# The density of states near the Fermi level and work function of selected films with (001) faces, as calculated

Each row of the table corresponds to one of 15 films with (001) faces and gives its density of states near the Fermi level and work function. The values were calculated with PBEsol using SIESTA 5.4.2. The geometries come from an earlier relaxation with PBE and were kept as they were for the present calculations.

| crystal | crystal structure | film | DOS within 0.2 eV of the Fermi level (states/eV per atom) | work function (eV) |
|---|---|---|---|---|
| NiSi(001) | P2_13 | 9.0 Å | 0.343 | 4.708 |
| ZnCuS4(001) | P2_1/c | 8.9 Å | 0.428 | 5.203 |
| ZrN(001) | rock salt | 6.9 Å | 0.304 | 2.231 |
| ZrTi2N3(001) | Immm | 18.6 Å | 0.426 | 3.232 |
| GaW4S8(001) | F-43m | 9.8 Å | 0.365 | 4.615 |
| Ti2N(001) | rutile | 9.1 Å | 0.869 | 2.627 |
| Ni2Ge(001) | Pnma | 14.6 Å | 0.543 | 4.394 |
| FeGe(001) | P2_13 | 4.7 Å | 0.767 | 4.468 |
| Pd(001) | fcc | 13.8 Å | 2.266 | 5.138 |
| Al2Cu3(001) | C2/m | 12.9 Å | 0.299 | 4.031 |
| In(001) | bcc | 9.5 Å | 0.453 | 3.695 |
| WSi2(001) | I4/mmm | 3.9 Å | 1.079 | 4.496 |
| Fe(001) | bcc | 4.3 Å | 1.220 | 3.376 |
| W(001) | bcc | 6.4 Å | 1.191 | 3.622 |
| Ni3Pd2(001) | Immm | 20.3 Å | 1.767 | 4.576 |

No clear trend connects the density of states near the Fermi level with the work function here. Although the density of states near the Fermi level of ZrN(001) is close to that of Al2Cu3(001), at 0.304 states/eV per atom compared with 0.299 states/eV per atom, the two crystals have clearly different work functions, 2.231 eV for ZrN(001) and 4.031 eV for Al2Cu3(001). Of all entries, Pd(001) has the highest density of states near the Fermi level, at 2.266 states/eV per atom, while Al2Cu3(001) has the lowest density of states near the Fermi level, at 0.299 states/eV per atom.